## Calculated volume per atom and density of crystals of the CsCl type

Listed here are volume per atom and density for 14 crystals of the CsCl type. The values were obtained from calculations with LDA in the unnamed plane-wave code. The mean atomic mass is derived from the chemical formula rather than from the calculations.

```
crystal  volume per atom (Å³)  mean atomic mass (u)  density (g/cm³)
CuPd                    12.58                 84.98             11.2
LiF                      7.50                 12.97              2.9
ScPt                    16.83                120.02             11.8
CsBr                    35.48                106.41              5.0
WSi                     13.68                105.96             12.9
HfSi                    16.70                103.29             10.3
LaZn                    24.23                102.14              7.0
TlCl                    25.20                119.91              7.9
NaCl                    19.14                 29.22              2.5
KBr                     28.09                 59.50              3.5
ScCu                    15.88                 54.25              5.7
RbBr                    31.22                 82.69              4.4
KCl                     24.04                 37.27              2.6
FeSi                     9.94                 41.97              7.0
```

- Where the density is higher, the mean atomic mass is usually higher too.
- An exception is seen for CuPd and CsBr: CuPd has the higher density of the two (11.2 g/cm³ against 5.0 g/cm³), yet its mean atomic mass is lower (84.98 u against 106.41 u).
- That CsBr is less dense than CuPd despite heavier atoms is due to the room the atoms take up. Each occupies 35.48 Å³, compared with 12.58 Å³ in CuPd, and density is mean atomic mass over volume per atom.
- Of the listed crystals, WSi has the highest density, at 12.9 g/cm³, and NaCl the lowest, at 2.5 g/cm³.